## Calculation of minimum direct gaps for crystals that contain sulfur

For 6 crystals that contain sulfur, the minimum direct gaps were calculated with VASP at the SCAN level. The results are given in the table. The geometries used were obtained from a preceding relaxation with r2SCAN. Unlike the other quantities, the mean atomic mass follows from the composition alone and was not obtained from the calculations.

```
crystal             minimum direct gap (eV)  mean atomic mass (u)
CaAlSbS (R3m)                          1.88                  55.2
InS (Pnnm)                             2.05                  73.4
Zr3TiS8 (Pmm2)                         1.39                  48.2
Mg3Zn3Se2S4 (P3m1)                     2.27                  46.3
SnS2 (Fd-3m)                           1.57                  60.9
CdS (zinc blende)                      1.45                  72.2
```

No systematic dependence of the minimum direct gap on the mean atomic mass can be discerned from these data.